**Calculated minimum direct gaps for crystals that contain bismuth**

For 16 crystals that contain bismuth we have calculated the minimum direct gaps with HSE06, using VASP, and the results are collected in the following table. The geometries entering these calculations come from a prior relaxation with PBEsol. We should add that the mean atomic mass does not come from the calculations, since it is fixed by the chemical formula alone. Calculations of this type leave open whether all the crystals listed can be made, and some of them have so far existed only on paper.

```
crystal	structure	minimum direct gap (eV)	mean atomic mass (u)
Bi4Te2Se	R-3m	0.171	167.16
LuCuBiI	P3m1	0.204	143.60
TlBiS2	R-3m	0.666	119.37
BaLiBi	P-6m2	0.877	117.75
ScNiBi	half-Heusler	1.389	104.21
Bi4PClO4	C2/m	0.898	96.63
Cs2AgBiCl6	Fm-3m	3.821	79.54
CaMg2BiAs	P3m1	1.199	74.52
ScBiN2	C2/m	1.281	70.49
Rb2CuBiCl6	Fm-3m	3.200	65.62
In3BiO6	R3	3.459	64.94
Na6BiSb	P-6m2	0.574	58.59
RbK2BiCl6	Fm-3m	4.937	58.53
Li3Bi	Fm-3m	1.699	57.45
NaTi2BiO6	P4/mmm	3.775	42.37
ScAl2BiO6	R3	4.337	40.39
```

In the table, RbK2BiCl6 has the largest minimum direct gap and Bi4Te2Se the smallest, with values of 4.937 eV and 0.171 eV respectively. In most cases, a crystal with a larger minimum direct gap has a lower mean atomic mass, though this should be read as a tendency rather than a strict rule.

ScNiBi is one case that doesn't fit. Its minimum direct gap of 1.389 eV is larger than the 0.574 eV of Na6BiSb. Its mean atomic mass of 104.21 u is higher than the 58.59 u of Na6BiSb. Splitting the table into the 4 crystals that contain chlorine and those that do not, we find mean values of the minimum direct gap of 3.214 eV and 1.636 eV respectively.